# Electron affinity, ionisation energy and band gap across a set of films with (10-10) faces that contain selenium

The table below collects the electron affinity, ionisation energy and band gap of 11 films with (10-10) faces that contain selenium, all of them calculated with r2SCAN in VASP.

```
crystal	crystal structure	film	electron affinity (eV)	ionisation energy (eV)	band gap (eV)
Mg3Se2S(10-10)	P-3m1	13.1 Å	3.404	4.62	1.22
Pb6Te5Se(10-10)	P-3m1	3.9 Å	3.932	4.63	0.70
MgZnSe2(10-10)	R-3m	7.7 Å	4.506	5.26	0.76
ZnPbSeS(10-10)	P6_3mc	10.2 Å	4.004	5.44	1.44
CdPbSeS(10-10)	P6_3mc	10.7 Å	3.696	5.53	1.84
Cd3TeSe2(10-10)	P6_3mc	3.8 Å	3.657	5.55	1.90
ZnSe(10-10)	wurtzite	6.9 Å	3.579	5.95	2.37
CdSe(10-10)	wurtzite	11.4 Å	4.404	5.96	1.56
HgSe(10-10)	P3_121	13.5 Å	4.683	6.03	1.35
Zn2CdHg3Se3S3(10-10)	P31m	6.2 Å	4.112	6.18	2.07
MgCd5SeS5(10-10)	P31m	12.4 Å	4.089	6.36	2.27
```

Among these crystals the ionisation energy is highest for MgCd5SeS5(10-10), at 6.36 eV, and lowest for Mg3Se2S(10-10), at 4.62 eV. A tendency can be seen between the two properties, in that a larger band gap usually comes with a higher ionisation energy. A departure from this tendency is seen for CdPbSeS(10-10) and HgSe(10-10). Of the two, CdPbSeS(10-10) has the larger band gap, 1.84 eV compared with 1.35 eV, whereas its ionisation energy, 5.53 eV, is lower than the 6.03 eV of HgSe(10-10). Averaged over the 5 crystals that contain cadmium, the ionisation energy comes to 5.92 eV, compared with 5.32 eV for the remainder.